Crystals that contain niobium: computed densities of states near the Fermi level

Below you find the densities of states near the Fermi level for 8 crystals that contain niobium. The numbers are calculated values. We used LDA (VWN) in FLEUR MaX-R8.1. Before these calculations, the structures had been relaxed with PBEsol. The mean atomic mass is not a calculated result. It follows from the formula.

| crystal | structure | mean atomic mass (u) | DOS within 0.2 eV of the Fermi level (states/eV per atom) |
|---|---|---|---|
| Ta3Nb | P4/mmm | 158.9 | 1.38 |
| NbMoN2 | P-3m1 | 54.2 | 0.39 |
| NbMo3 | P2/m | 95.2 | 0.50 |
| HfNb3Si4 | Pmmm | 71.2 | 0.49 |
| Ti2NbAs2C | P3m1 | 58.4 | 0.66 |
| Nb2Si3C5 | R3m | 33.0 | 0.25 |
| Nb2Mo3N5 | P-6m2 | 54.4 | 0.39 |
| Nb4P2O | P-6m2 | 64.2 | 0.48 |

Compare the density of states near the Fermi level with the mean atomic mass. On the whole, a higher density of states near the Fermi level comes with a higher mean atomic mass. Ti2NbAs2C and HfNb3Si4 break the pattern. Ti2NbAs2C has the higher density of states near the Fermi level, at 0.66 states/eV per atom against 0.49 states/eV per atom. Its mean atomic mass, 58.4 u, is lower than the 71.2 u of HfNb3Si4. Of all crystals here, Ta3Nb has the highest density of states near the Fermi level: 1.38 states/eV per atom. Nb2Si3C5 has the lowest density of states near the Fermi level: 0.25 states/eV per atom.